### Substitution energy and maximum gap near the Fermi level of point defects in crystals that contain sodium

Calculated values of substitution energy and maximum gap near the Fermi level for 11 point defects in crystals that contain sodium follow. All runs used r2SCAN in VASP 6.6.1.

```
crystal	crystal structure	defect	substitution energy (eV)	max. gap near the Fermi level (eV)
NaTlO2	R-3m	N-doped, cell of 28 atoms	4.7	0.5
NaMgBO3	C2/c	Pb-doped, cell of 36 atoms	4.2	2.3
Na2Ta4O11	R-3c	Ag-doped, cell of 34 atoms	3.4	3.3
Na7Al3O8	P-1	Ga-doped, cell of 36 atoms	3.1	3.4
NaH	rock salt	Al-doped, cell of 32 atoms	2.5	1.9
Na3ClO	Pm-3m	Se-doped, cell of 40 atoms	2.4	2.7
NaBiF4	R-3m	Cd-doped, cell of 24 atoms	2.3	5.1
NaFeO2	P4_12_12	Ni-doped, cell of 32 atoms	2.1	1.5
Na3SbSeS3	R3m	Sn-doped, cell of 32 atoms	0.5	2.1
K2Na3Br5	I4/mmm	Cs-doped, cell of 50 atoms	0.4	4.8
NaIO4	I4_1/a	Mg-doped, cell of 24 atoms	-1.0	2.1
```

N-doped NaTlO2 has the highest substitution energy in the table (4.7 eV), and Mg-doped NaIO4 has the lowest (-1.0 eV). There is no evident relation between maximum gap near the Fermi level and substitution energy in these data. Only neutral defects are considered, and atoms are exchanged with the pure elements in computing their energies.